**Elastic constant C12 and volume per atom of crystals that contain germanium**

This table brings together 8 crystals that contain germanium and their elastic constant C12 and volume per atom. The numbers come from MACE-MPA-0 calculations run in MACE.

| crystal | C12 (GPa) | volume per atom (Å³) |
|---|---|---|
| HgGeSb2 (R3m) | 38.64 | 33.4 |
| GeSn (zinc blende) | 43.33 | 28.5 |
| Si2Ge3Sn (P3m1) | 44.19 | 24.1 |
| Si13Ge (R3m) | 53.37 | 20.6 |
| ZrSi3Ge2C2 (P3m1) | 79.97 | 15.1 |
| Fe3Ni6Si2Ge (P-3m1) | 149.82 | 11.7 |
| Ni6Si2Ge (P-62m) | 164.71 | 11.3 |
| Fe2CoGe (F-43m) | 180.07 | 11.8 |

The volume per atom ranges from 11.3 Å³ for Ni6Si2Ge up to 33.4 Å³ for HgGeSb2. The elastic constant C12 and the volume per atom mostly pull in opposite directions here: a higher elastic constant C12 usually comes with a smaller volume per atom.

Fe2CoGe goes against this: its elastic constant C12 is higher than that of Fe3Ni6Si2Ge (180.07 GPa against 149.82 GPa), yet its volume per atom is larger (11.8 Å³ against 11.7 Å³). If we split the table, the 5 crystals that contain silicon come to a mean volume per atom of 16.6 Å³, against 24.6 Å³ for all others.